# Calculated lattice parameter c and minimum direct gap for crystals of space group P-1 that contain oxygen

All values of lattice parameter c and minimum direct gap in this table come from rev-vdW-DF2 calculations performed with VASP on 9 crystals of space group P-1 that contain oxygen.

| crystal | c (Å) | minimum direct gap (eV) |
|---|---|---|
| PbC2O4 | 6.84 | 2.7 |
| As3H5O10 | 7.23 | 3.1 |
| SiPb5O8 | 8.03 | 2.1 |
| GePb5O8 | 8.03 | 2.2 |
| Sn3SeO6 | 8.27 | 1.8 |
| SnPb5O8 | 8.34 | 2.4 |
| Al2Ge4O11 | 9.58 | 2.1 |
| Ga2Ge4O11 | 9.60 | 1.7 |
| In2Ge4O11 | 9.77 | 0.9 |

There is a general tendency for the minimum direct gap to be smaller where the lattice parameter c is larger. An exception is SnPb5O8: its lattice parameter c (8.34 Å) is larger than that of SiPb5O8 (8.03 Å), yet its minimum direct gap, 2.4 eV, is larger than that of SiPb5O8 (2.1 eV). In Al2Ge4O11 2.1 eV, Ga2Ge4O11 1.7 eV, In2Ge4O11 0.9 eV, only one element changes, moving down its group, and the minimum direct gap goes down with each step. Across the table, the minimum direct gap ranges from 0.9 eV for In2Ge4O11 to 3.1 eV for As3H5O10. A mean minimum direct gap of 1.7 eV is found for the 4 entries that contain germanium, while the remaining entries give 2.4 eV.